Using SevenNet-l3i5 in SevenNet 0.13.0, we obtained the bulk modulus and formation energy of 20 crystals of two elements. The table shows them.

| crystal | bulk modulus (GPa) | formation energy (eV/atom) |
|---|---|---|
| Sr2Si (antifluorite) | 29.22 | -0.3307 |
| Ca3Ag2 (P4/mbm) | 32.75 | -0.2967 |
| FePb2 (I4/mcm) | 77.20 | 0.3285 |
| SnO2 (Fd-3m) | 81.70 | -1.4467 |
| Al7Pd3 (Im-3m) | 120.75 | -0.5883 |
| NiAg (R-3m) | 132.74 | 0.3004 |
| Zr3P4 (I-43d) | 149.97 | -1.0582 |
| YN (rock salt) | 155.22 | -1.7203 |
| Au3Pd5 (I4/mmm) | 156.99 | -0.0742 |
| MnSi2 (I4/mcm) | 159.83 | -0.3542 |
| YB6 (Pm-3m) | 174.63 | -0.4066 |
| Ni3Pd (Cu3Au type) | 185.03 | 0.0226 |
| GaNi3 (Cu3Au type) | 187.57 | -0.3074 |
| ScN (NiAs type) | 193.45 | -1.6420 |
| HfO2 (rutile) | 213.76 | -3.5340 |
| Cr3Si (Fm-3m) | 220.08 | -0.2743 |
| AlCo2 (P-3m1) | 223.74 | -0.3646 |
| FeSi (NiAs type) | 224.94 | -0.4088 |
| NbW (Cmmm) | 244.99 | -0.0549 |
| NbW (CsCl type) | 250.21 | -0.0969 |

NbW (CsCl type) has the highest bulk modulus, 250.21 GPa. Sr2Si has the lowest bulk modulus, 29.22 GPa. We find no clear link between bulk modulus and formation energy in these crystals. YN and Au3Pd5 have nearly the same bulk modulus, 155.22 GPa and 156.99 GPa. Their formation energies differ clearly: -1.7203 eV/atom and -0.0742 eV/atom.